**Results for crystals of space group R3m: density and Fermi velocity**

This table covers 15 crystals of space group R3m. The density and Fermi velocity shown for each were computed with PBE, and the runs were done in GPAW 26.7.0.

| crystal | density (g/cm³) | mean Fermi velocity (×10⁵ m/s) |
|---|---|---|
| YAuTe2 | 6.080 | 1.99 |
| NbSiC2 | 4.858 | 3.28 |
| AlCoAg | 7.379 | 3.32 |
| CrCdTe2 | 5.286 | 3.33 |
| ZrHfC | 9.254 | 3.73 |
| ZrTaSiC | 8.591 | 4.09 |
| CaSiGe | 3.307 | 4.27 |
| MgMnAs2 | 3.921 | 4.48 |
| MgRhAs2 | 4.810 | 4.57 |
| VSi2B | 3.899 | 4.59 |
| TiTaC2 | 7.665 | 4.84 |
| LuYBiP | 8.052 | 5.80 |
| GePbC2 | 6.958 | 6.16 |
| TiNbCN | 6.611 | 6.16 |
| ZrTaCN | 10.572 | 7.42 |

Sorting the crystals by Fermi velocity does not put them in any recognizable order of density.